Net spin moment per atom and density of states near the Fermi level of films with (11-20) faces

Here are 12 films with (11-20) faces. We calculated their net spin moment per atom and density of states near the Fermi level with r2SCAN, using the unnamed code. One thing to know: the crystal structures came from an earlier relaxation with PBEsol.

| crystal | crystal structure | film | net moment per atom (μB) | DOS within 0.2 eV of the Fermi level (states/eV per atom) |
|---|---|---|---|---|
| Na2MnN2(11-20) | P-3m1 | 8.9 Å | 0.462 | 0.3 |
| CoCuAg(11-20) | P3m1 | 6.6 Å | 0.647 | 0.5 |
| MnPtSb2(11-20) | – | 8 Å, Pt at the surface | 0.757 | 0.5 |
| CoCu(11-20) | WC type | 7.4 Å | 0.900 | 0.5 |
| CoNiCu4(11-20) | R-3m | 3.8 Å | 0.444 | 0.5 |
| MnNiSb2(11-20) | – | 8 Å, Ni at the surface | 0.774 | 0.6 |
| Fe3Ge2(11-20) | P-6m2 | 3.9 Å | 1.498 | 0.7 |
| TaCo2Cu(11-20) | P3m1 | 5.3 Å | 0.757 | 0.7 |
| FeCo2(11-20) | P-6m2 | 4.9 Å | 2.229 | 0.9 |
| CoNiPd(11-20) | P3m1 | 3.9 Å | 1.098 | 0.9 |
| Co3Ru4(11-20) | R-3m | 6.5 Å | 0.883 | 1.2 |
| Co2RhRu2(11-20) | R3m | 5.2 Å | 1.029 | 1.3 |

Put the net spin moment per atom next to the density of states near the Fermi level. Mostly, when one goes up, so does the other. Here's an exception. The net spin moment per atom of CoCu(11-20), 0.900 μB, is larger than the 0.757 μB of TaCo2Cu(11-20). Even so, the density of states near the Fermi level of CoCu(11-20) is lower: 0.5 states/eV per atom, where TaCo2Cu(11-20) has 0.7 states/eV per atom.

Another exception is Fe3Ge2(11-20) and Co3Ru4(11-20). Of the two, Fe3Ge2(11-20) has the larger net spin moment per atom, 1.498 μB to 0.883 μB. Yet the density of states near the Fermi level of Fe3Ge2(11-20) is lower, 0.7 states/eV per atom to 1.2 states/eV per atom. Here's a pair worth a look. Net spin moment per atom: 0.900 μB for CoCu(11-20), 0.883 μB for Co3Ru4(11-20). Close. Density of states near the Fermi level: 0.5 states/eV per atom and 1.2 states/eV per atom. Not close.